In the table below are the density of states near the Fermi level and work function of 12 films with (110) faces. These values were not taken from elsewhere but calculated by us with LDA in SIESTA. Before these calculations, the crystal structures had been relaxed with r2SCAN.

| crystal | crystal structure | film | DOS within 0.2 eV of the Fermi level (states/eV per atom) | work function (eV) |
|---|---|---|---|---|
| Nb8Au(110) | I4/mmm | 6.8 Å | 1.325 | 4.3 |
| TaAlCo2(110) | Heusler | 4.2 Å | 1.131 | 4.4 |
| NiH(110) | rock salt | 3.9 Å | 1.024 | 4.3 |
| Sc5NiAg4(110) | P4/mmm | 6.9 Å | 1.023 | 3.2 |
| ScAg(110) | CsCl type | 12.0 Å | 1.006 | 3.3 |
| NbAlNi2(110) | Heusler | 6.3 Å | 0.961 | 4.2 |
| TiAlRu2(110) | P4/mmm | 6.4 Å | 0.879 | 4.6 |
| NiIrSiGe(110) | Pmm2 | 4.5 Å | 0.630 | 5.1 |
| HfTaB2(110) | P4/mmm | 9.3 Å | 0.600 | 5.0 |
| ZrAu2(110) | I4/mmm | 10.0 Å | 0.514 | 4.5 |
| NiPdSi2(110) | Pmm2 | 4.6 Å | 0.284 | 5.0 |
| Si3C(110) | Imm2 | 9.7 Å | 0.161 | 4.6 |

Of all the entries, NiIrSiGe(110) shows the largest work function, namely 5.1 eV, and Sc5NiAg4(110) the smallest, namely 3.2 eV. The table suggests that a larger work function goes, more often than not, with a lower density of states near the Fermi level. Against this trend, NiIrSiGe(110) combines a larger work function than Si3C(110) (5.1 eV versus 4.6 eV) with a density of states near the Fermi level that is higher (0.630 states/eV per atom versus 0.161 states/eV per atom).